This table contains calculated values of density of states near the Fermi level and maximum atomic spin moment for 14 point defects in crystals that contain nickel. All calculations were done in VASP 6.6.1 using PBE.

\begin{tabular}{lrrrr}
\hline
crystal & crystal structure & defect & DOS within 0.4 eV of the Fermi level (states/eV per atom) & max. spin moment of an atom (μB) \\
\hline
Ni3Pt & Cu3Au type & Ag-doped, cell of 32 atoms & 1.5 & 0.67 \\
Ni & R-3m & H interstitial, +1.6\% biaxial strain in the (111) plane, cell of 28 atoms & 1.5 & 0.67 \\
Ni7Pt & Fm-3m & 14.3\% Au & 1.5 & 0.61 \\
Ni2PdPt & Pmmm & H interstitial, cell of 33 atoms & 1.4 & 0.76 \\
NiPd & R-3m & 5.56\% Cd & 1.4 & 0.80 \\
NiMoSi & half-Heusler & 25\% Co & 1.1 & 0.88 \\
Fe3Ni2 & P4/mmm & 25\% Pt & 0.9 & 2.72 \\
Al2Ni3Pt3 & Pmmm & 25\% Fe, +2.4\% biaxial strain in the (001) plane & 0.7 & 3.11 \\
FeNiP & P-62m & Fe-on-P antisite (next to 3 Fe and 6 Ni), cell of 27 atoms & 0.7 & 2.85 \\
Mn3NiTe4 & P2/m & 12.5\% Sb & 0.7 & 3.73 \\
MnNi6O8 & Fm-3m & 6.25\% N & 0.6 & 2.69 \\
NiCu3 & Fm-3m & Fe-doped, cell of 32 atoms & 0.6 & 2.74 \\
Ni2SiGe & Pmc2\_1 & 25\% Co & 0.5 & 1.77 \\
AlNi & P4/mmm & 12.5\% Fe, −1\% biaxial strain in the (001) plane & 0.5 & 0.92 \\
\hline
\end{tabular}

- Of all crystals in the table, Mn3NiTe4 with 12.5% Sb has the largest maximum atomic spin moment, at 3.73 μB. Ni7Pt with 14.3% Au has the smallest, at 0.61 μB.
- The maximum atomic spin moment and the density of states near the Fermi level tend to change in opposite directions: crystals with a larger maximum atomic spin moment mostly have a lower density of states near the Fermi level.
- This does not hold for Al2Ni3Pt3 with 25% Fe and Ni2SiGe with 25% Co: Al2Ni3Pt3 with 25% Fe has the larger maximum atomic spin moment of the two, 3.11 μB compared with 1.77 μB, while its density of states near the Fermi level of 0.7 states/eV per atom is higher than the 0.5 states/eV per atom of Ni2SiGe with 25% Co.
- The same kind of exception occurs for the Fe-on-P antisite in FeNiP and AlNi with 12.5% Fe. Although the Fe-on-P antisite in FeNiP has the larger maximum atomic spin moment of the two (2.85 μB against 0.92 μB), its density of states near the Fermi level is higher: 0.7 states/eV per atom against 0.5 states/eV per atom.